# Results: surface energy and mean nearest-neighbour distance of films that contain cobalt

Listed below are 11 films that contain cobalt and their surface energy and mean nearest-neighbour distance, each computed in MACE 0.3.16 with MACE-MPA-0.

| crystal | crystal structure | film | surface energy (J/m²) | mean nearest-neighbour distance (Å) |
|---|---|---|---|---|
| ZrCoSb(110) | half-Heusler | 6.5 Å | 1.52 | 2.570 |
| ThGa4Co(110) | Cmcm | 8.0 Å | 1.22 | 2.520 |
| Co3Mo(0001) | P6_3/mmc | 6.0 Å | 2.53 | 2.497 |
| CoRh(11-20) | WC type | 6.6 Å | 2.32 | 2.470 |
| CoW(11-20) | WC type | 4.0 Å | 2.65 | 2.460 |
| AlCo3(111) | Cu3Au type | 4.1 Å | 1.94 | 2.446 |
| Co3IrRu(110) | I4mm | 7.4 Å | 2.53 | 2.431 |
| CoRu(001) | Cmcm | 7.8 Å | 2.53 | 2.412 |
| Fe2Co5(100) | C2/m | 3.9 Å | 2.60 | 2.393 |
| Ga3Co(100) | P4_2/mnm | 12.5 Å | 1.39 | 2.390 |
| FeCo(110) | CsCl type | 4.0 Å | 2.27 | 2.382 |

The smallest mean nearest-neighbour distance was calculated for FeCo(110), 2.382 Å, whereas ZrCoSb(110) reaches the largest mean nearest-neighbour distance in the set, 2.570 Å. Within this set, the mean nearest-neighbour distance cannot be inferred from the surface energy in any clear way.